Crystals that contain manganese: density of states near the Fermi level, mean nearest-neighbour distance and maximum atomic spin moment

For 10 crystals that contain manganese, the density of states near the Fermi level, mean nearest-neighbour distance and maximum atomic spin moment below were calculated with WC in GPAW 26.7.0.

```
crystal   structure  DOS within 0.2 eV of the Fermi level (states/eV per atom)  mean nearest-neighbour distance (Å)  max. spin moment of an atom (μB)
MnRu      CsCl type                                                       0.64                                 2.56                               2.9
MnPd3    Cu3Au type                                                       1.02                                 2.73                               3.7
MnInNi2     Heusler                                                       0.67                                 2.58                               3.4
RbMnBi       P4/nmm                                                       0.69                                 3.11                               3.9
MnFe2Si     Heusler                                                       1.01                                 2.40                               2.4
RbMnSb       P4/nmm                                                       0.70                                 3.01                               3.6
Mn3GaC        Pm-3m                                                       0.71                                 2.05                               1.3
MnNi2Sb     Heusler                                                       0.54                                 2.59                               3.4
MnGaPd2     Heusler                                                       0.49                                 2.65                               3.6
Mn3AlC        Pm-3m                                                       0.72                                 2.04                               1.2
```

The largest maximum atomic spin moment belongs to RbMnBi, at 3.9 μB, and the smallest maximum atomic spin moment to Mn3AlC, at 1.2 μB. As a tendency, the maximum atomic spin moment is larger where the mean nearest-neighbour distance is larger. RbMnSb and MnPd3 go against it. Although the mean nearest-neighbour distance of RbMnSb (3.01 Å) is larger than that of MnPd3 (2.73 Å), its maximum atomic spin moment (3.6 μB) is smaller than the 3.7 μB of MnPd3.